# Table of point defects in crystals that contain oxygen: change in volume per atom, maximum gap near the Fermi level and distance to the site's neighbours

This table covers 10 point defects in crystals that contain oxygen. For each, the change in volume per atom, maximum gap near the Fermi level and distance to the site's neighbours were computed with PBEsol. Quantum ESPRESSO 7.5 was used.

| crystal | crystal structure | defect | change in volume (%) | max. gap near the Fermi level (eV) | mean distance to neighbours (Å) |
|---|---|---|---|---|---|
| WO3 | P4/ncc | 8.33% N | 1.49 | 0.38 | 1.8071 |
| Y2TaNbO8 | C2 | 12.5% P | 6.16 | 0.68 | 1.9273 |
| CrGaO3 | R3c | 12.5% Ge | 0.75 | 1.31 | 1.9451 |
| PbTiO3 | P4mm | Sb-doped, +2% biaxial strain in the (001) plane, cell of 40 atoms | -0.27 | 2.04 | 1.9988 |
| LiNbO3 | R3c | 12.5% Ru | -0.45 | 1.56 | 2.0781 |
| HfO2 | P2_1/c | 25% Cu | -2.80 | 3.59 | 2.1295 |
| YCuO2 | R-3m | 25% Cd | 2.45 | 1.41 | 2.1620 |
| GaInO3 | P6_3/mmc | 16.7% F | 6.45 | 0.85 | 2.3571 |
| SrTiO3 | cubic perovskite | 14.3% La | 0.21 | 2.08 | 2.7088 |
| K2O | antifluorite | N-doped, cell of 24 atoms | 1.81 | 1.05 | 2.8082 |

At the top of the range in maximum gap near the Fermi level stands HfO2 with 25% Cu, with 3.59 eV. At the bottom stands WO3 with 8.33% N, with 0.38 eV. A tendency is seen between maximum gap near the Fermi level and change in volume per atom. Where the maximum gap near the Fermi level is larger, the change in volume per atom is mostly smaller. YCuO2 with 25% Cd is an exception. Its maximum gap near the Fermi level is larger than that of WO3 with 8.33% N (1.41 eV against 0.38 eV). Yet its change in volume per atom, 2.45 %, is larger than that of WO3 with 8.33% N, 1.49 %.